### Point defects in crystals that contain aluminium and their calculated gap between filled and empty levels and maximum atomic spin moment

The table below gives gap between filled and empty levels and maximum atomic spin moment for 13 point defects in crystals that contain aluminium. All values were obtained from HSEsol calculations carried out in the unnamed plane-wave code. All structures used here were relaxed beforehand with PBE.

| crystal | crystal structure | defect | gap between filled and empty levels (eV) | max. spin moment of an atom (μB) |
|---|---|---|---|---|
| MnAl2O4 | spinel | Ga-doped, cell of 28 atoms | 4.06 | 4.026 |
| Al3Ga2InN6 | P1 | Mn-doped, cell of 36 atoms | 1.61 | 3.265 |
| AlN | wurtzite | H interstitial, cell of 37 atoms | 1.39 | 0.472 |
| Be2Al3GaO8 | Pm | Cd-doped, cell of 42 atoms | 1.36 | 0.650 |
| Sc3AlGa2N6 | Cm | C-doped, cell of 36 atoms | 1.16 | 0.393 |
| AlGaGeO5 | Pc | Al vacancy (5-fold site), cell of 31 atoms | 0.91 | 0.631 |
| ScAl2InO6 | R3 | In vacancy, cell of 39 atoms | 0.84 | 0.647 |
| Al3InO6 | R3 | In vacancy, cell of 39 atoms | 0.80 | 0.626 |
| AlGa5N6 | Cm | Ga vacancy (site 4 of 5), cell of 23 atoms | 0.51 | 0.567 |
| YAlGaN3 | Cm | Zn-doped, cell of 36 atoms | 0.43 | 0.379 |
| Al2GaInO6 | Cm | 25% Cd | 0.37 | 0.246 |
| Al2GaN3 | Cm | Hg-doped, cell of 36 atoms | 0.23 | 0.262 |
| AlGa4InN6 | Cm | C-doped, cell of 36 atoms | 0.00 | 0.315 |

Of all entries, Ga-doped MnAl2O4 shows the largest maximum atomic spin moment and Al2GaInO6 with 25% Cd the smallest, at 4.026 μB and 0.246 μB respectively. As a rule, though not without exceptions, the crystals with the larger gaps between filled and empty levels also show the larger maximum atomic spin moments. Compared with the In vacancy in ScAl2InO6, the H interstitial in AlN has a larger gap between filled and empty levels (1.39 eV versus 0.84 eV) but a maximum atomic spin moment that is smaller (0.472 μB versus 0.647 μB), contrary to the general tendency. A further exception is found for C-doped Sc3AlGa2N6 and the In vacancy in Al3InO6: C-doped Sc3AlGa2N6 has the larger gap between filled and empty levels (1.16 eV against 0.80 eV), yet its maximum atomic spin moment of 0.393 μB is smaller than the value of 0.626 μB for the In vacancy in Al3InO6.